## Germanium vacancies in crystals that contain germanium and their calculated outward shift of the neighbours and maximum shift of a host atom

For 13 germanium vacancies in crystals that contain germanium, the outward shift of the neighbours and maximum shift of a host atom were calculated with PBEsol, using GPAW, and the results are collected in the table.

```
crystal	crystal structure	defect	mean outward shift of neighbours (Å)	max. shift of a host atom (Å)
GeO2	Pnnm	Ge vacancy, −1% biaxial strain in the (100) plane, cell of 23 atoms	0.05	0.07
GeTe	rock salt	Ge vacancy, cell of 31 atoms	0.00	0.04
Ge3C	P6_3mc	Ge vacancy (next to 3 C), cell of 31 atoms	0.00	2.01
W2Mo2Si5Ge3	Pm	Ge vacancy (next to 2 Ge, 1 Mo, 3 Si and 4 W), cell of 23 atoms	-0.06	0.20
Si3Ge5	Cm	Ge vacancy (site 2 of 5), cell of 31 atoms	-0.30	0.43
GeSb2Te3Se	–	Ge vacancy, sheet, cell of 27 atoms	-0.32	0.33
SiGe	Ama2	Ge vacancy (next to 3 Ge and 1 Si), cell of 31 atoms	-0.38	0.47
Ge6SnC	P3m1	Ge vacancy (site 4 of 6), cell of 31 atoms	-0.42	0.46
Si7Ge5	P3m1	Ge vacancy (site 4 of 5), cell of 35 atoms	-0.44	0.67
GaGeTe	–	Ge vacancy, sheet, cell of 23 atoms	-0.47	1.14
SiGe2Sn	P3m1	Ge vacancy (site 2 of 6), cell of 35 atoms	-0.51	0.51
Si3Ge4Sn3	Cm	Ge vacancy (next to 3 Ge and 1 Si), cell of 29 atoms	-0.61	2.15
Si4Ge5Sn	R3m	Ge vacancy (site 2 of 5), cell of 29 atoms	-0.61	2.06
```

Crystals with a larger maximum shift of a host atom tend to have a smaller outward shift of the neighbours. The maximum shift of a host atom of the Ge vacancy in Ge3C is larger than that of the Ge vacancy in Ge6SnC, 2.01 Å compared with 0.46 Å, and still its outward shift of the neighbours is larger: 0.00 Å for the Ge vacancy in Ge3C, -0.42 Å for the Ge vacancy in Ge6SnC. The 4 crystals that contain tin have a mean maximum shift of a host atom of 1.29 Å, the others one of 0.60 Å.